### A comparison of mean nearest-neighbour distance, band gap and density of states near the Fermi level in crystals that contain tellurium

For each of 13 crystals that contain tellurium, the mean nearest-neighbour distance, band gap and density of states near the Fermi level given in the table were obtained from rSCAN calculations carried out with VASP.

```
crystal             mean nearest-neighbour distance (Å)  band gap (eV)  DOS within 0.2 eV of the Fermi level (states/eV per atom)
CdPbTeS (P4/mmm)                                   2.91            0.0                                                      0.110
GeBi2Te2Se2 (R-3m)                                 2.91            0.0                                                      0.397
MgTe2 (P6_3/mmc)                                   2.84            0.0                                                      0.145
Zr6NiTe2 (P-62m)                                   2.82            0.0                                                      0.539
PdTe (NiAs type)                                   2.81            0.0                                                      0.516
ZrPdTe4 (P-3m1)                                    2.81            0.0                                                      0.290
Ga2TeS (P4/mmm)                                    2.79            0.0                                                      0.328
HfPdTe4 (P-3m1)                                    2.79            0.0                                                      0.278
PdTe (rock salt)                                   2.79            0.0                                                      0.580
PdTe2 (CdI2 type)                                  2.72            0.0                                                      0.461
NiTe (NiAs type)                                   2.65            0.0                                                      0.606
PdTe (zinc blende)                                 2.60            0.0                                                      0.795
PdTe (wurtzite)                                    2.60            0.0                                                      0.823
```

For most pairs of crystals in the table, the one with the larger mean nearest-neighbour distance has the lower density of states near the Fermi level. One departure from the trend concerns Zr6NiTe2 and Ga2TeS. With 2.82 Å against 2.79 Å, Zr6NiTe2 has the larger mean nearest-neighbour distance, but its density of states near the Fermi level (0.539 states/eV per atom) is higher than that of Ga2TeS (0.328 states/eV per atom). A further exception concerns GeBi2Te2Se2 and HfPdTe4: GeBi2Te2Se2 has the larger mean nearest-neighbour distance (2.91 Å against 2.79 Å), yet its density of states near the Fermi level is higher than that of HfPdTe4 (0.397 states/eV per atom against 0.278 states/eV per atom).